Crystals with the zinc-blende structure: calculated lattice parameter a and elastic constant C44

The following table summarizes the lattice parameter a and elastic constant C44 of 13 crystals with the zinc-blende structure, as calculated with UPET at the PET-OMat-S level.

```
crystal  a (Å)  C44 (GPa)
InP      5.959       41.1
ZnS      5.447       46.4
CdTe     6.627       18.2
AgI      6.628        8.6
AlN      4.402      177.2
MgSe     5.999       22.0
CaTe     7.114        4.8
TaC      4.835       67.1
CuSe     5.493       14.2
ZrC      5.093       55.0
ZnO      4.629       63.4
SiC      4.376      235.3
HfC      5.035       64.0
```

- The elastic constant C44 ranges from 4.8 GPa for CaTe to 235.3 GPa for SiC.
- A tendency for the elastic constant C44 to be lower in crystals whose lattice parameter a is larger can be seen in the table.
- A deviation is observed for MgSe compared with CuSe. Its lattice parameter a is larger (5.999 Å against 5.493 Å), but its elastic constant C44 (22.0 GPa) is higher than that of CuSe (14.2 GPa).
- The 4 crystals that contain carbon have a mean elastic constant C44 of 105.3 GPa, compared with 44.0 GPa for the others.